## Screening crystals of space group R3m by Debye temperature, elastic constant C44 and elastic constant C13

The Debye temperature, elastic constant C44 and elastic constant C13 shown below for 10 crystals of space group R3m were calculated with Stillinger-Weber, with every run done in LAMMPS.

```
crystal      elastic Debye temperature (K)  C44 (GPa)  C13 (GPa)
Hg2TeSe                                149      14.61      33.34
Hg4Te2SeS                              153      15.23      35.86
Zn3Cd2Te5                              202      16.80      31.60
Cd4HgTe4Se                             186      18.27      28.60
Cd2TeSe                                216      22.52      28.70
Zn6CdTe5Se2                            230      23.47      40.92
Zn5Cd2Se7                              268      24.15      37.19
Zn5Hg2TeS6                             286      24.76      66.06
Zn2TeSe                                277      28.31      49.18
Zn4CdSe3S2                             307      32.43      46.50
```

Sorting the table by Debye temperature shows the elastic constant C13 mostly increasing along with it. Cd2TeSe goes against the trend when set beside Hg4Te2SeS. Its Debye temperature is higher, 216 K against 153 K, while its elastic constant C13 is lower, 28.70 GPa against 35.86 GPa. The tendency fails for Cd4HgTe4Se and Hg2TeSe as well. Although Cd4HgTe4Se is the one with the higher Debye temperature, at 186 K versus 149 K, its elastic constant C13 of 28.60 GPa is lower than the 33.34 GPa of Hg2TeSe. A calculation of this type does not establish that a crystal can be made, and several of the crystals here exist only on paper.